## Minimum direct gap and effective electron mass calculated for crystals of space group I-4m2

The following table contains calculated values of minimum direct gap and effective electron mass for 11 crystals of space group I-4m2. The calculations were carried out in Quantum ESPRESSO with PBE. A different method, PBEsol, had been used to relax the crystal structures before these calculations were made.

| crystal | minimum direct gap (eV) | electron mass (mₑ) |
|---|---|---|
| ZrHfSi2O8 | 5.224 | 2.000 |
| ZrHfO4 | 4.344 | 0.664 |
| ZrHf2SiO8 | 4.303 | 0.605 |
| Hf2SiSnO8 | 3.605 | 0.563 |
| HfGeO4 | 3.459 | 0.520 |
| LaTa2AgO7 | 1.285 | 0.517 |
| HfSi2SnO8 | 2.871 | 0.429 |
| Si9Ge | 0.519 | 0.265 |
| Ga2InP3 | 1.224 | 0.102 |
| Ga2InN3 | 0.745 | 0.093 |
| Ga5SbAs2P2 | 0.496 | 0.051 |

A larger effective electron mass mostly goes with a larger minimum direct gap in this table, but not in every case. Not all crystals follow the trend, as LaTa2AgO7 and HfSi2SnO8 show. The effective electron mass is larger for LaTa2AgO7 (0.517 mₑ versus 0.429 mₑ), but the minimum direct gap of LaTa2AgO7, 1.285 eV, is smaller than that of HfSi2SnO8, 2.871 eV. When the mean minimum direct gap is taken separately, 3.968 eV is obtained for the 6 crystals that contain hafnium and 0.854 eV for the others.